For 10 crystals of space group P2/m, we calculated the band gaps with HSEsol in VASP, and the results are listed in the table. The structures used here had already been relaxed with another method, PBE. The mean atomic mass in the table is not a calculated result. It follows directly from the chemical formula.

```
crystal    band gap (eV)  mean atomic mass (u)
GeBiSbTe4          0.000                   131
ZrCrAgTe4          0.000                   109
ZrCrAgSe4          0.592                    81
InAg7O4            1.126                    78
Co2PdPtO4          0.000                    60
ZrCrAgS4           1.110                    54
InCu7O4            0.851                    52
YScO3              5.080                    36
Sc7InN8            1.356                    34
Mn2ZnCoF8          4.017                    32
```

As a rule, the crystals with a larger band gap have a lower mean atomic mass, though the rule is not strict. A counterexample is ZrCrAgSe4, which has a larger band gap than Co2PdPtO4 (0.592 eV against 0.000 eV) and still a mean atomic mass that is higher (81 u against 60 u).